For 13 crystals of space group Pmm2, TPSS calculations in VASP 6.6.1 yield the density, mean nearest-neighbour distance, band gap and formation energy shown in the table.

| crystal | density (g/cm³) | mean nearest-neighbour distance (Å) | band gap (eV) | formation energy (eV/atom) |
|---|---|---|---|---|
| BaSrHfTiO6 | 6.747 | 2.1371 | 2.5 | -3.3157 |
| BaSrZrTiO6 | 5.583 | 2.1341 | 2.5 | -3.2700 |
| BaSrTiSnO6 | 6.093 | 2.1366 | 2.8 | -2.7657 |
| Al7GaN8 | 3.602 | 1.9004 | 3.2 | -1.3482 |
| BaPbAsBr | 4.305 | 2.9880 | 0.3 | -0.8538 |
| TaMoN2 | 11.990 | 2.2030 | 0.0 | -0.7738 |
| Zn4TeSeS2 | 4.889 | 2.4238 | 1.3 | -0.6222 |
| GaInAsP | 4.885 | 2.4737 | 0.3 | -0.2606 |
| AlGaSbP | 4.168 | 2.4793 | 0.3 | -0.2550 |
| GaIn7N8 | 6.631 | 2.1231 | 0.0 | 0.0518 |
| InBAsP | 5.020 | 2.1934 | 0.0 | 0.1687 |
| TaSiC2 | 8.358 | 1.8255 | 0.0 | 0.4215 |
| GeSiC2 | 4.391 | 1.7856 | 0.0 | 0.6202 |

The formation energy and the band gap mostly move in opposite directions across the table. AlGaSbP and TaMoN2 go the other way. AlGaSbP has the higher formation energy, -0.2550 eV/atom against -0.7738 eV/atom, and still its band gap is larger, 0.3 eV against 0.0 eV. The mean formation energy is -3.1171 eV/atom over the 3 crystals that contain strontium and -0.2851 eV/atom over the others. At 0.6202 eV/atom, the formation energy of GeSiC2 is the highest in the set. BaSrHfTiO6 has the lowest, -3.3157 eV/atom.